The mean nearest-neighbour distance and density of 10 crystals of space group P4/mmm were calculated with PBEsol in VASP and are listed below. Mean atomic mass: taken from the formula, not from the calculations.

```
crystal     mean nearest-neighbour distance (Å)  density (g/cm³)  mean atomic mass (u)
Al4CuPt                                   2.523             6.08                 61.09
CoNiSi2Ge2                                2.357             6.44                 53.18
TaTeF2                                    2.186             6.57                 86.64
Ti2FeCo                                   2.533             6.99                 52.63
TiPbSO2                                   2.223             7.02                 63.83
InSn                                      3.246             7.43                116.76
Ba2ZrTaO6                                 2.217             7.59                 64.28
ZrTaNb2N4                                 2.189             9.88                 64.25
Ga2FePt                                   2.525            12.46                 97.59
InAgPt2                                   2.824            15.59                153.21
```

InSn has the largest mean nearest-neighbour distance in the table, 3.246 Å, and TaTeF2 the smallest, 2.186 Å. No clear link between mean nearest-neighbour distance and mean atomic mass is visible here. Ti2FeCo and Ga2FePt have nearly the same mean nearest-neighbour distance (2.533 Å and 2.525 Å) but clearly different mean atomic masses: 52.63 u and 97.59 u.